Calculated volume per atom and density of states near the Fermi level for crystals of space group P2/m

8 crystals of space group P2/m were calculated with PBE in VASP 6.6.1. The table gives their volume per atom and density of states near the Fermi level. With PBE, volumes are usually a little too large, so the densities here are likely slightly low.

<table>
<tr><th>crystal</th><th>volume per atom (Å³)</th><th>DOS within 0.2 eV of the Fermi level (states/eV per atom)</th></tr>
<tr><td>Ta3WN4</td><td>10.73</td><td>0.35</td></tr>
<tr><td>HfTi2MoC4</td><td>10.77</td><td>0.39</td></tr>
<tr><td>WMoN</td><td>12.19</td><td>0.57</td></tr>
<tr><td>NiRu</td><td>12.43</td><td>1.48</td></tr>
<tr><td>CoNiPt</td><td>12.67</td><td>1.17</td></tr>
<tr><td>NiPtRu2</td><td>13.63</td><td>1.55</td></tr>
<tr><td>Au2PdPt</td><td>16.60</td><td>0.64</td></tr>
<tr><td>ZrNb5</td><td>18.79</td><td>1.50</td></tr>
</table>

Of all entries, ZrNb5 reaches the largest volume per atom (18.79 Å³), while Ta3WN4 has the smallest (10.73 Å³). As a rule, the entries with larger volumes per atom also show higher densities of states near the Fermi level. Compare Au2PdPt with NiRu: volume per atom 16.60 Å³ and 12.43 Å³, density of states near the Fermi level 0.64 states/eV per atom and 1.48 states/eV per atom. Here the larger volume per atom comes with the lower density of states near the Fermi level. With volumes per atom of 12.19 Å³ and 12.43 Å³, WMoN and NiRu are almost equal in volume per atom, while their densities of states near the Fermi level of 0.57 states/eV per atom and 1.48 states/eV per atom differ clearly.